The table lists 13 point defects in crystals that contain sulfur together with their change in volume per atom and distance to the site's neighbours, as calculated with r2SCAN+rVV10 in the unnamed code.

```
crystal    crystal structure                                             defect  change in volume (%)  mean distance to neighbours (Å)
Mo2Te3S                   Cm                                            8.33% P                  -2.8                             2.41
PbS                rock salt                                           6.25% Ir                  -2.7                             2.48
Cu2ZnSnS4                I-4                         Ru-doped, cell of 32 atoms                  -2.3                             2.26
Ge2SeS                    Pm                                           12.5% As                  -1.7                             2.51
Pb4SeS3                 Cmmm  12.5% Al, +1.5% biaxial strain in the (001) plane                  -1.3                             2.77
SnS2               CdI2 type                         Re-doped, cell of 27 atoms                  -1.2                             2.43
GeS                     Pnma                                           6.25% Si                  -0.6                             2.52
W2Se3S                    Cm                                           8.33% Nb                  -0.3                             2.55
WMoS4                  P-3m1                         Nb-doped, cell of 36 atoms                   0.4                             2.44
TaMoS4                 P-6m2                                           8.33% Sb                   0.8                             2.56
PtSeS                   C2/m                                           8.33% Sb                   2.6                             2.62
ReMo3S8                 Pmm2                                           12.5% Br                   2.8                             2.67
GaTlSeS                P-6m2                                             25% Pb                   5.3                             2.75
```

The change in volume per atom ranges from -2.8 % for Mo2Te3S with 8.33% P up to 5.3 % for GaTlSeS with 25% Pb. On the whole, the change in volume per atom follows the distance to the site's neighbours upward, although some crystals may not fit the trend. Compare Pb4SeS3 with 12.5% Al with Nb-doped WMoS4. The distance to the site's neighbours is larger for Pb4SeS3 with 12.5% Al (2.77 Å against 2.44 Å), but the change in volume per atom of Pb4SeS3 with 12.5% Al is smaller (-1.3 % against 0.4 %). A further exception is PbS with 6.25% Ir compared with Re-doped SnS2. Although the distance to the site's neighbours of PbS with 6.25% Ir is larger (2.48 Å versus 2.43 Å), its change in volume per atom is smaller (-2.7 % versus -1.2 %). With a distance to the site's neighbours of 2.77 Å for Pb4SeS3 with 12.5% Al and 2.75 Å for GaTlSeS with 25% Pb, the two are close, yet the change in volume per atom is -1.3 % for Pb4SeS3 with 12.5% Al and 5.3 % for GaTlSeS with 25% Pb.